Table of volume per atom and formation energy for crystals of space group Imma

For 9 crystals of space group Imma, the table shows the volume per atom and formation energy. These were obtained from SevenNet-0 calculations in SevenNet. The column with the mean atomic mass is not a computed result. It is derived from the formula.

```
crystal   volume per atom (Å³)  mean atomic mass (u)  formation energy (eV/atom)
ZnCdSiO4                 11.41                  38.6                      -1.682
LaAlO3                   11.14                  42.8                      -3.344
ZnCdGeO4                 12.24                  44.9                      -1.369
AlInCdO4                 12.58                  45.5                      -1.939
ZnCdSnO4                 13.39                  51.5                      -1.412
TiIn                     19.75                  81.3                      -0.100
MnCoNiPt                 12.48                  91.9                      -0.136
SrCuPt                   19.53                 115.4                      -0.523
HfVW                     17.44                 137.8                      -0.184
```

The volume per atom of TiIn is 19.75 Å³, the largest in the table. The volume per atom of LaAlO3 is 11.14 Å³, the smallest. Most crystals with a higher mean atomic mass also have a larger volume per atom. The rule is not strict.

Compare MnCoNiPt with ZnCdSnO4. The mean atomic mass is higher for MnCoNiPt (91.9 u) than for ZnCdSnO4 (51.5 u). Still, the volume per atom of MnCoNiPt is smaller, at 12.48 Å³ against 13.39 Å³. HfVW and TiIn also depart from the trend. With 137.8 u, HfVW has a higher mean atomic mass than TiIn, which has 81.3 u. The volume per atom of HfVW (17.44 Å³) is still smaller than the volume per atom of TiIn (19.75 Å³). Consider ZnCdSiO4 11.41 Å³, ZnCdGeO4 12.24 Å³, ZnCdSnO4 13.39 Å³. Only one element changes, going down its group. The volume per atom grows each time. Among the crystals, 5 contain oxygen. Their mean volume per atom is 12.15 Å³, against 17.30 Å³ for the rest.